Computed minimum optical phonon frequency and Young's modulus for crystals of space group Cm

For 11 crystals of space group Cm we calculated the minimum optical phonon frequency and Young's modulus with PET-OMAD-S, using UPET. The results are collected in the table below.

| crystal | min. optical phonon at Γ (cm⁻¹) | Young's modulus (GPa) |
|---|---|---|
| Al3Ga3InSb7 | 38 | 66.0 |
| Al2In3SbAs4 | 45 | 69.8 |
| Al7As3P4 | 74 | 100.8 |
| MgZn3Hg2S6 | 21 | 58.1 |
| Zn2Cd3HgSe6 | 22 | 46.5 |
| ZrHf2TiN4 | 129 | 358.3 |
| Zr2VWN4 | 140 | 387.2 |
| AlGaPN | 85 | 151.3 |
| Al3GaO6 | 157 | 240.9 |
| TaW3CN3 | 64 | 160.7 |
| Si3Ge5Sn2 | 44 | 85.7 |

In most rows, a higher Young's modulus is paired with a higher minimum optical phonon frequency. Treat this as a tendency, not a rule. MgZn3Hg2S6 and Zn2Cd3HgSe6 go against this tendency. The Young's modulus of MgZn3Hg2S6 (58.1 GPa) is higher than that of Zn2Cd3HgSe6 (46.5 GPa), yet its minimum optical phonon frequency (21 cm⁻¹) is lower than the minimum optical phonon frequency of Zn2Cd3HgSe6 (22 cm⁻¹). Keep in mind that these calculations say nothing about whether every crystal listed can actually be made. Some are known only on paper.